Calculated band gap and effective electron mass for crystals that contain chlorine

Below are band gap and effective electron mass of 10 crystals that contain chlorine. They come from LDA calculations run in GPAW. These calculations start from structures already relaxed with r2SCAN. No calculation was needed for the mean atomic mass. The formula gives it.

```
crystal,structure,band gap (eV),electron mass (mₑ),mean atomic mass (u)
LiCl,rock salt,6.07,0.5,21.2
K2SnCl6,P2_1/c,2.59,0.7,45.5
K2TeCl6,P2_1/c,2.65,1.0,46.5
RbKSr2Cl6,Cmmm,4.44,0.4,51.3
Rb2PtCl6,Fm-3m,1.68,0.7,64.3
PbHCl,P4/nmm,1.49,0.2,81.2
PbClF,P4/nmm,3.16,0.4,87.2
Ba2TlPCl2,P-6m2,0.51,0.3,96.8
PbBrCl,P4/nmm,2.31,0.4,107.5
Rb2Au2I5Cl,Cm,0.62,0.2,123.5
```

Sorting by the effective electron mass roughly sorts the crystals by the mean atomic mass in reverse. One exception involves PbBrCl and PbHCl. Of the two, PbBrCl has the larger effective electron mass, 0.4 mₑ to 0.2 mₑ. Its mean atomic mass, at 107.5 u, is higher than the 81.2 u of PbHCl. K2TeCl6 and LiCl form one more exception. K2TeCl6 has the larger effective electron mass of the two, 1.0 mₑ against 0.5 mₑ. Its mean atomic mass is higher all the same, 46.5 u against 21.2 u.

Band gaps calculated with LDA are usually smaller than measured ones.